### Films that contain lead: calculated band gap, electron affinity and mean nearest-neighbour distance

For 9 films that contain lead, the band gap, electron affinity and mean nearest-neighbour distance were calculated in GPAW at the PBE level and are listed below.

```
crystal            crystal structure    film  band gap (eV)  electron affinity (eV)  mean nearest-neighbour distance (Å)
K2Si2Pb2O7(10-10)                P-3   9.9 Å            3.2                   1.403                                1.904
SnPb2SeS2(11-20)                P3m1   4.3 Å            1.4                   3.225                                2.702
SnPbSe2(100)                  P4/nmm   4.3 Å            1.3                   3.448                                2.813
Pb5TeS4(010)                    C2/m   8.6 Å            1.3                   3.432                                2.777
SnPbTeS(010)                      Cm   4.4 Å            1.3                   3.436                                2.741
GePbSe2(110)                  P4/mmm  11.9 Å            0.9                   3.593                                2.709
Sn2PbS3(10-10)                 P-3m1  14.5 Å            0.7                   4.061                                2.700
SnPbSeS(11-20)                   R3m   6.4 Å            0.5                   3.914                                2.652
Si2PbC3(100)                    Imm2   6.5 Å            0.3                   4.747                                1.896
```

Band gap ranges from 0.3 eV for Si2PbC3(100) up to 3.2 eV for K2Si2Pb2O7(10-10). Crystals with a larger electron affinity mostly have a smaller band gap, though not in every case. One exception: Sn2PbS3(10-10) has the larger electron affinity (4.061 eV against 3.914 eV for SnPbSeS(11-20)), yet its band gap (0.7 eV) is larger than that of SnPbSeS(11-20) (0.5 eV).